### Crystals that contain aluminium: shear modulus, formation energy and band gap

We calculated the shear modulus, formation energy and band gap of 11 crystals that contain aluminium. The method was PBEsol, and the program was VASP.

| crystal | shear modulus (GPa) | formation energy (eV/atom) | band gap (eV) |
|---|---|---|---|
| BeAlCo2 (Heusler) | 119 | -0.438 | 0.000 |
| Y3AlN4 (Cmmm) | 104 | -1.544 | 0.306 |
| AlCuRh2 (Pmm2) | 90 | -0.398 | 0.000 |
| Ti2TaAl3 (Pmmm) | 77 | -0.357 | 0.000 |
| Sc2AlSi2 (Immm) | 71 | -0.754 | 0.000 |
| AlGa3Ag4O8 (R-3m) | 52 | -1.507 | 0.879 |
| La6AlInN2 (Fm-3m) | 45 | -0.877 | 0.000 |
| Al5SbAs4 (R3m) | 37 | -0.345 | 0.502 |
| AlCuAgPd (F-43m) | 32 | -0.345 | 0.000 |
| Al2GaInSb4 (Pmm2) | 27 | -0.095 | 0.440 |
| AlInTe2 (Pnma) | 12 | -0.269 | 0.000 |

The shear modulus generally decreases with increasing formation energy. This holds for most, though not necessarily all, of the crystals. BeAlCo2 and AlGa3Ag4O8 run against this trend. BeAlCo2 has the higher formation energy (-0.438 eV/atom against -1.507 eV/atom). Yet its shear modulus is higher, at 119 GPa against 52 GPa. The shear modulus of BeAlCo2 is the highest in this set, at 119 GPa. At the other end, AlInTe2 has a shear modulus of 12 GPa.